### Change in volume per atom and gap between filled and empty levels across point defects in crystals that contain oxygen

This section reports the change in volume per atom and gap between filled and empty levels of 14 point defects in crystals that contain oxygen. The values were computed at the HSE06 level using the unnamed plane-wave code.

```
crystal    crystal structure                      defect  change in volume (%)  gap between filled and empty levels (eV)
InGaZnO4                 R3m  Co-doped, cell of 28 atoms                 -3.57                                     3.278
KNbO3                   Amm2  Ru-doped, cell of 40 atoms                 -1.22                                     2.638
Ta2O5                   Pmmn                    6.25% Cr                 -0.94                                     2.363
La3NbO7                 Pnma   Y-doped, cell of 44 atoms                 -0.87                                     4.562
BiSeO                 I4/mmm   S-doped, cell of 30 atoms                 -0.82                                     1.083
NbAlO4                  C2/m                      25% Ga                  1.52                                     5.215
BaGeB2O6                 R-3                    12.5% Al                  2.04                                     5.866
SiO2                  P3_221  Be-doped, cell of 27 atoms                  2.57                                     2.246
Sc2O3                   C2/m   P-doped, cell of 45 atoms                  2.98                                     1.388
HfNb3O6                  R-3  La-doped, cell of 40 atoms                  2.99                                     0.774
SrTiO3                I4/mcm  Cl-doped, cell of 40 atoms                  3.58                                     0.000
CaGe2O5                  P-1                       5% Se                  4.74                                     3.677
YAl3B4O12                R32  In-doped, cell of 40 atoms                  5.20                                     6.287
LaGaO3                  R-3c                     16.7% P                 27.40                                     0.299
```

The change in volume per atom ranges from -3.57 % for Co-doped InGaZnO4 to 27.40 % for LaGaO3 with 16.7% P. In this table, the change in volume per atom and the gap between filled and empty levels show no clear relation.